The table brings together 7 crystals of space group P-1 that contain oxygen and their lattice parameter b and formation energy, every figure the result of a calculation with optB88-vdW, run in SIESTA 5.4.2.

```
crystal     b (Å)  formation energy (eV/atom)
ZrTiSiSnO8  5.540                     -2.8136
H3C4S2NO    5.589                     -0.2656
ZrHfTi2O8   5.651                     -3.6104
HfTa2WO8    5.744                     -2.8927
HfTaW2O8    5.746                     -2.6972
ZrHf2TiO8   5.754                     -3.7188
H3Se2C4NO   6.048                     -0.1073
```

Of all the crystals here, H3Se2C4NO has the highest formation energy, at -0.1073 eV/atom, and ZrHf2TiO8 the lowest formation energy, at -3.7188 eV/atom. Knowing the formation energy of a crystal in this table tells one little about its lattice parameter b. Those 4 crystals that contain hafnium come out at -3.2298 eV/atom for the mean formation energy, and the remaining crystals at -1.0622 eV/atom.